Here are calculated density, mean nearest-neighbour distance and formation energy for 9 crystals of space group P-3m1. The calculations were done with r2SCAN in VASP 6.6.1. Mean atomic masses are not from the calculations but from the formulas.

```
crystal,density (g/cm³),mean nearest-neighbour distance (Å),formation energy (eV/atom),mean atomic mass (u)
Ca3SeS2,3.0,2.88,-2.406,44
Rb2PtGe2,4.0,2.76,-0.129,102
Ti6AlSn,5.2,2.85,-0.315,54
BaSrCd4As4,6.0,2.85,-0.794,97
Ba3Sc2HfO9,6.2,2.25,-3.308,55
CrMoC2,7.5,2.10,0.089,43
Hf2SiN4,7.9,1.87,-1.177,63
GaTlAg2O4,8.2,2.09,-0.929,69
Hf3TiAl2C2,8.6,2.40,-0.801,83
```

I looked for a link between formation energy and mean atomic mass here and did not find a clear one.